Crystals of space group Immm that contain nitrogen, lattice parameter b and lattice parameter a

The table holds 6 crystals of space group Immm that contain nitrogen with their lattice parameter b and lattice parameter a, all calculated with LDA using VASP.

```
crystal	b (Å)	a (Å)
TaNb2CN2	4.378	3.10
Sc3Al2N5	4.352	3.02
ZrHf4N5	4.475	3.16
Sc2AlN3	4.383	3.04
Sc2InN3	4.500	3.19
Sc2GaN3	4.429	3.09
```

On the whole the lattice parameter a goes up with the lattice parameter b, with some exceptions. Sc2AlN3 and TaNb2CN2 do not fit the trend: lattice parameter b 4.383 Å against 4.378 Å, yet lattice parameter a 3.04 Å against 3.10 Å, so the lattice parameter a of Sc2AlN3 is smaller.